**Point defects in crystals that contain tin: computed distance to the site's neighbours and change in volume per atom**

For 9 point defects in crystals that contain tin, distance to the site's neighbours and change in volume per atom were calculated with PBE in VASP. The table sums up what came out.

| crystal | crystal structure | defect | mean distance to neighbours (Å) | change in volume (%) |
|---|---|---|---|---|
| Si3Sn2C5 | P3m1 | P-doped, cell of 30 atoms | 2.2600 | 3.66 |
| Sn2TeSe | R-3m | 12.5% I | 3.3376 | 1.98 |
| Au5Sn | R32 | Bi-doped, cell of 24 atoms | 3.0571 | 1.27 |
| Mg4GeSnO8 | P3m1 | Zn-doped, cell of 28 atoms | 2.2591 | 0.36 |
| SnPb2S3 | P-3m1 | Bi-doped, cell of 24 atoms | 2.9116 | 0.13 |
| AgSnSe2 | R-3m | In-doped, cell of 28 atoms | 2.8474 | −0.44 |
| HfGeSn2O8 | Cmm2 | Ga-doped, cell of 24 atoms | 2.0376 | −1.66 |
| Si2GeSn | P3m1 | B-doped, cell of 36 atoms | 2.2308 | −2.73 |
| SiSn | I-4m2 | 6.67% B | 2.1346 | −2.98 |

Sorting by distance to the site's neighbours mostly sorts by change in volume per atom as well: crystals with a larger distance to the site's neighbours generally show a larger change in volume per atom. Bi-doped Au5Sn and P-doped Si3Sn2C5 are a case where it does not hold. Bi-doped Au5Sn has 3.0571 Å for distance to the site's neighbours and P-doped Si3Sn2C5 has 2.2600 Å, yet the change in volume per atom of Bi-doped Au5Sn is smaller, at 1.27 % against 3.66 %. Averaged over the 3 crystals that contain germanium, the distance to the site's neighbours is 2.1758 Å. The others average 2.7580 Å. Sn2TeSe with 12.5% I comes out on top for distance to the site's neighbours with 3.3376 Å, while Ga-doped HfGeSn2O8 sits at the bottom with 2.0376 Å.